For 8 point defects in crystals that contain oxygen, the maximum shift of a host atom and maximum gap near the Fermi level were calculated with PBEsol using VASP, and the results are given below.

| crystal | crystal structure | defect | max. shift of a host atom (Å) | max. gap near the Fermi level (eV) |
|---|---|---|---|---|
| SiGe2SnO8 | C2 | Si-on-Ge antisite, cell of 24 atoms | 0.16 | 3.02 |
| Si3GeO8 | C2 | Si vacancy (site 2 of 2), cell of 23 atoms | 0.91 | 2.75 |
| MgZnO2 | Pm | Zn vacancy (site 2 of 3), cell of 23 atoms | 0.23 | 1.79 |
| ZrHf3O8 | I-42m | Zr interstitial, cell of 25 atoms | 0.22 | 1.97 |
| CaHfO2F2 | R3m | Hf interstitial, cell of 25 atoms | 0.17 | 3.48 |
| CsBe2BO3F2 | R32 | Be interstitial, cell of 37 atoms | 1.20 | 3.04 |
| AlGa3O6 | R3 | O interstitial, cell of 41 atoms | 0.72 | 2.76 |
| Ta2O5 | C2/c | O vacancy (site 2 of 3), cell of 27 atoms | 0.14 | 2.61 |

Sorting the crystals by maximum gap near the Fermi level reveals no clear pattern in the maximum shift of a host atom. The maximum gap near the Fermi level hardly differs between the Si-on-Ge antisite in SiGe2SnO8 (3.02 eV) and the Be interstitial in CsBe2BO3F2 (3.04 eV), while the maximum shift of a host atom does: 0.16 Å against 1.20 Å. At 1.20 Å, the maximum shift of a host atom of the Be interstitial in CsBe2BO3F2 is the largest in the table. The smallest is that of the O vacancy in Ta2O5, at 0.14 Å.